We use the unnamed code with PBEsol to calculate the electronic permittivity, band gap and volume per atom of 19 crystals that contain lithium. The table shows the results.

```
crystal,structure,electronic relative permittivity,band gap (eV),volume per atom (Å³)
LiSiBO4,I-4,2.8,6.5,9.5
Li2GaInS4,I-4,5.1,2.5,21.0
NaLi3H8N4,C2,2.7,2.6,8.8
LiGeBO4,I-4,3.1,4.6,10.0
LiTaCu2Te4,P-42m,7.7,1.0,27.6
Ca2LiMg2B3N6,Fmmm,4.7,2.0,11.2
Na3LiAgBr2Cl3,Imm2,3.3,2.7,21.9
Li2SO4,Fddd,2.6,6.1,10.1
Li2Al2SeS3,C2,4.6,3.2,20.3
LiH2N,I-4,2.8,3.3,7.7
Li4Br3Cl,Pm-3m,3.4,5.3,19.0
Li8SO3,Pm-3m,3.3,3.2,9.7
LiH2N,Fddd,2.8,3.2,7.7
Sr2Li2SeSF2,P4mm,4.0,3.3,17.8
Li4SO,P4/mmm,3.7,2.6,11.4
LiAlO2,I-42d,2.9,5.0,10.1
Li2Al2Te3Se,C2,6.1,2.3,27.7
NaLi3Nb4O12,C2,4.2,4.0,12.1
Li2ClF,P4/mmm,2.6,6.4,12.7
```

Averaged over the 3 crystals that contain selenium, the electronic permittivity is 4.9. For the remaining crystals, the mean is 3.6. Most crystals follow one pattern here: the larger the volume per atom, the higher the electronic permittivity. Compared with Li8SO3, Li2ClF goes against the trend. It has a larger volume per atom, 12.7 Å³ instead of 9.7 Å³, and still its electronic permittivity of 2.6 is lower than the 3.3 of Li8SO3.